## Mean nearest-neighbour distance and density, crystals that contain yttrium

The table lists mean nearest-neighbour distance and density for 10 crystals that contain yttrium, calculated with PET-OMAD-S in UPET 0.3.1. Mean atomic mass is not a calculated result. It follows from the formula.

```
crystal	mean atomic mass (u)	mean nearest-neighbour distance (Å)	density (g/cm³)
YSc2In2N5 (I4/mmm)	47.8	2.2382	6.4
YAl7N8 (P4/mmm)	24.4	1.9768	4.4
Y2InPdPb4 (P4/mmm)	153.5	3.1924	10.3
YAlN2 (P-4m2)	36.0	2.0236	4.3
YAlGa2N4 (I-4)	38.9	1.9684	5.2
Lu3YNi4Sb4 (P-43m)	111.3	2.6854	9.2
YScAlN3 (Imm2)	33.8	2.1471	4.9
YC2 (I4/mmm)	37.6	1.6754	4.6
YAlGaN3 (Cc)	37.9	1.9577	5.0
YAl2Ni (P4/mmm)	50.4	2.8016	4.9
```

On the whole, mean atomic mass follows density: the higher the density, the higher the mean atomic mass, with exceptions. One exception: the density of YAlGa2N4 is higher than that of YAl2Ni, 5.2 g/cm³ against 4.9 g/cm³, yet its mean atomic mass, 38.9 u, is lower than 50.4 u. YAl2Ni has the heavier atoms but is less dense than YAlGa2N4, because its atoms take up more room (17.215 Å³ per atom against 12.542 Å³). The highest density belongs to Y2InPdPb4 (10.3 g/cm³), the lowest density to YAlN2 (4.3 g/cm³). The 6 crystals that contain aluminium have a mean density of 4.8 g/cm³, the rest 7.6 g/cm³.